# Films that contain hafnium: surface energy and mean nearest-neighbour distance

We calculated the surface energy and mean nearest-neighbour distance of 13 films that contain hafnium. The method was SevenNet-l3i5. The program was SevenNet. The results are collected in the table below.

```
crystal         crystal structure    film  surface energy (J/m²)  mean nearest-neighbour distance (Å)
HfTiSi4(010)                 Amm2   7.2 Å                    2.0                                2.507
ZrHfTiN3(010)                Imm2   4.4 Å                    1.3                                2.060
HfO2(001)                  rutile   6.4 Å                    1.5                                1.951
HfSe(11-20)               WC type   5.2 Å                    1.0                                2.711
Hf2TiC3(010)                 Immm   6.8 Å                    2.0                                2.225
Hf4CN(010)                   Cmmm  15.1 Å                    1.2                                2.234
Hf2TaC3(10-10)              P-3m1  11.1 Å                    3.4                                2.182
ZrHfCN(11-20)                 R3m   9.8 Å                    2.6                                2.189
HfNi2Si2(100)              I4/mmm   7.5 Å                    1.7                                2.366
HfNbC2(11-20)               P-6m2   4.8 Å                    2.9                                2.170
Hf2N2O(001)                  C2/c   4.8 Å                    1.4                                1.992
Zr2HfCN2(001)                Immm   4.9 Å                    2.0                                2.227
Hf2CN(110)                 P4/mmm   9.1 Å                    1.6                                2.217
```

Let us start with the mean nearest-neighbour distance. HfSe(11-20) has the largest mean nearest-neighbour distance in the table, at 2.711 Å. HfO2(001) has the smallest, at 1.951 Å. Does the mean nearest-neighbour distance depend on the surface energy here? The table gives no clear sign of it.